# Point defects in crystals that contain aluminium compared by maximum gap near the Fermi level, change in volume per atom and distance to the site's neighbours

The table lists the maximum gap near the Fermi level, change in volume per atom and distance to the site's neighbours of 13 point defects in crystals that contain aluminium, all calculated with LAK in VASP 6.6.1.

| crystal | crystal structure | defect | max. gap near the Fermi level (eV) | change in volume (%) | mean distance to neighbours (Å) |
|---|---|---|---|---|---|
| MgAl2O4 | R3m | N-doped, cell of 28 atoms | 4.177 | 1.0 | 1.9803 |
| Al5InSb6 | Pm | Sn-doped, cell of 24 atoms | 0.453 | 2.8 | 2.9338 |
| Sc2Al3GaN6 | Amm2 | O-doped, cell of 24 atoms | 2.554 | 0.6 | 2.2190 |
| Al3In2N5 | R-3m | Ti-doped, cell of 40 atoms | 1.991 | -1.2 | 2.2267 |
| Al3GaSb2P2 | P-4m2 | C-doped, cell of 32 atoms | 0.935 | -3.4 | 2.0537 |
| ScAl2InN4 | R-3m | 12.5% Si | 1.962 | -0.8 | 2.0141 |
| Al2GaN3 | P6_3mc | Ge-doped, cell of 48 atoms | 3.349 | 1.3 | 1.9806 |
| GaAl3N4 | P3m1 | Ge-doped, cell of 32 atoms | 3.460 | 1.2 | 2.0323 |
| Al3Ga3AsP5 | Pmm2 | Sn-doped, cell of 24 atoms | 0.759 | 3.6 | 2.6310 |
| BaAlSiH | P3m1 | Sn-doped, +0.5% biaxial strain in the (0001) plane, cell of 36 atoms | 0.963 | 0.7 | 1.9175 |
| Al4AsP3 | P-4m2 | 25% Ge, +1.5% biaxial strain in the (001) plane | 1.548 | 0.7 | 2.4630 |
| Al5GaN6 | Cm | 16.7% C | 3.204 | 2.7 | 1.9997 |
| AlIn4As5 | R3m | 25% Cd | 0.251 | -0.1 | 2.6972 |

N-doped MgAl2O4 reaches the largest maximum gap near the Fermi level in the table (4.177 eV), while AlIn4As5 with 25% Cd has the smallest (0.251 eV). The table shows a tendency for the maximum gap near the Fermi level to drop as the distance to the site's neighbours rises. An exception appears between Ge-doped GaAl3N4 (distance to the site's neighbours 2.0323 Å, maximum gap near the Fermi level 3.460 eV) and Sn-doped BaAlSiH (distance to the site's neighbours 1.9175 Å, maximum gap near the Fermi level 0.963 eV). The distance to the site's neighbours is larger for Ge-doped GaAl3N4, but its maximum gap near the Fermi level is larger.